For 9 crystals of space group P3m1 I computed the volume per atom and Poisson's ratio with PET-MAD-S 1.6 in UPET, and the results are collected in the table below.

```
crystal     volume per atom (Å³)  Poisson's ratio
YZnAgP2                    19.38            0.404
MgZnCd2S4                  23.20            0.356
Al3Cu4Ag3                  14.48            0.325
GaIn2N3                    14.18            0.312
Al2InBi3                   34.25            0.273
InBSbP                     21.71            0.270
AlGa3Sb2P2                 24.46            0.256
SiGe                       21.39            0.246
Zr2VCN2                    11.25            0.235
```

Looking at the Poisson's ratio, the extremes are YZnAgP2 at 0.404 and Zr2VCN2 at 0.235. Comparing the volume per atom with the Poisson's ratio row by row, no consistent pattern shows up.